Band gap, electron affinity, ionisation energy and mean nearest-neighbour distance of sheets that contain tellurium

For 8 sheets that contain tellurium, the table gives band gap, electron affinity, ionisation energy and mean nearest-neighbour distance as calculated with PBE in VASP.

\begin{tabular}{lrrrr}
\hline
crystal & band gap (eV) & electron affinity (eV) & ionisation energy (eV) & mean nearest-neighbour distance (Å) \\
\hline
SnBi2Te4 & 0.76 & 4.4 & 5.16 & 3.1263 \\
ScSbTe3 & 0.49 & 4.8 & 5.29 & 2.9414 \\
SnTe & 0.75 & 3.4 & 4.15 & 2.9326 \\
ZrHf2TeSe5 & 0.16 & 5.0 & 5.11 & 2.7024 \\
ZrHf2TeSe3S2 & 0.19 & 5.0 & 5.17 & 2.6263 \\
Hf3TeSe2S3 & 0.74 & 4.9 & 5.65 & 2.6134 \\
Hf6TeSeS10 & 0.66 & 5.0 & 5.66 & 2.5660 \\
Zn3GeTeSe2S & 1.33 & 3.6 & 4.98 & 2.4082 \\
\hline
\end{tabular}

Zn3GeTeSe2S has the largest band gap, 1.33 eV, and ZrHf2TeSe5 the smallest, 0.16 eV. In most cases, the crystals with the larger electron affinity have the smaller band gap.

Exceptions exist. For SnBi2Te4, the electron affinity is 4.4 eV and the band gap 0.76 eV, for SnTe they are 3.4 eV and 0.75 eV, so the electron affinity of SnBi2Te4 is larger while its band gap is larger. Averaged over the 4 crystals that contain hafnium, the band gap is 0.44 eV, against 0.83 eV for the others.